This memo reports the maximum zone-centre phonon frequency without LO shift, minimum optical phonon frequency and basal-plane lattice thermal conductivity at 300 K of 7 crystals with the wurtzite structure. All values were calculated with PET-OMat-S+D3(BJ) using UPET.

<table>
<tr><th>crystal</th><th>max. phonon at Γ, no LO shift (cm⁻¹)</th><th>min. optical phonon at Γ (cm⁻¹)</th><th>basal-plane lattice thermal conductivity at 300 K (W/(m K))</th></tr>
<tr><td>CdS</td><td>296</td><td>40</td><td>12</td></tr>
<tr><td>ZnO</td><td>530</td><td>96</td><td>43</td></tr>
<tr><td>GaAs</td><td>263</td><td>49</td><td>32</td></tr>
<tr><td>AlN</td><td>722</td><td>229</td><td>329</td></tr>
<tr><td>BP</td><td>819</td><td>210</td><td>444</td></tr>
<tr><td>GaP</td><td>363</td><td>67</td><td>112</td></tr>
<tr><td>SiC</td><td>834</td><td>259</td><td>565</td></tr>
</table>

Of the crystals in the table, SiC has the highest basal-plane lattice thermal conductivity at 300 K, at 565 W/(m K), and CdS has the lowest, at 12 W/(m K). A tendency is apparent: where the maximum zone-centre phonon frequency without LO shift is higher, the basal-plane lattice thermal conductivity at 300 K is usually higher as well. One exception is CdS, compared with GaAs. Although the maximum zone-centre phonon frequency without LO shift of CdS is higher (296 cm⁻¹ against 263 cm⁻¹), its basal-plane lattice thermal conductivity at 300 K (12 W/(m K)) is lower than that of GaAs (32 W/(m K)).